The defect formation energy, density of states near the Fermi level, maximum shift of a host atom and outward shift of the neighbours of molybdenum vacancies in crystals that contain nitrogen

For this report I calculated the defect formation energy, density of states near the Fermi level, maximum shift of a host atom and outward shift of the neighbours of 10 molybdenum vacancies in crystals that contain nitrogen, using PBE in the unnamed code, and the results are gathered in the table below.

| crystal | crystal structure | defect | defect formation energy (eV) | DOS within 0.4 eV of the Fermi level (states/eV per atom) | max. shift of a host atom (Å) | mean outward shift of neighbours (Å) |
|---|---|---|---|---|---|---|
| AlW3Mo2N6 | Cm | Mo vacancy (site 2 of 2), cell of 35 atoms | −0.122 | 0.35 | 0.179 | 0.0 |
| TiMo7N8 | P3m1 | Mo vacancy (site 1 of 3), cell of 31 atoms | 1.166 | 0.45 | 0.125 | 0.0 |
| Ti2Mo2CN | I-4m2 | Mo vacancy, cell of 29 atoms | 2.211 | 0.65 | 0.091 | 0.0 |
| VMoN2 | P6_3/mmc | Mo vacancy, cell of 31 atoms | 1.518 | 0.28 | 0.081 | 0.0 |
| NbMoN2 | P3m1 | Mo vacancy (site 2 of 2), cell of 31 atoms | 0.757 | 0.36 | 0.127 | 0.0 |
| WMoN2 | Pmm2 | Mo vacancy, cell of 31 atoms | −1.495 | 0.46 | 0.098 | 0.0 |
| W2MoN3 | P3m1 | Mo vacancy (site 2 of 2), cell of 47 atoms | 1.365 | 0.61 | 0.185 | 0.0 |
| TaW2Mo2N5 | P3m1 | Mo vacancy (site 2 of 2), cell of 39 atoms | −0.127 | 0.43 | 0.155 | 0.0 |
| NbMo2CN2 | P3m1 | Mo vacancy (next to 6 N), cell of 23 atoms | 1.673 | 0.36 | 0.131 | 0.1 |
| HfMoN2 | P-6m2 | Mo vacancy, cell of 35 atoms | −0.827 | 0.47 | 0.152 | 0.1 |

Looking at the density of states near the Fermi level, the two ends of the range are the Mo vacancy in Ti2Mo2CN at 0.65 states/eV per atom and the Mo vacancy in VMoN2 at 0.28 states/eV per atom. The maximum shift of a host atom and the density of states near the Fermi level do not appear to be related in any obvious way here. The defects are neutral, and their energies are given for atoms exchanged with the pure elements.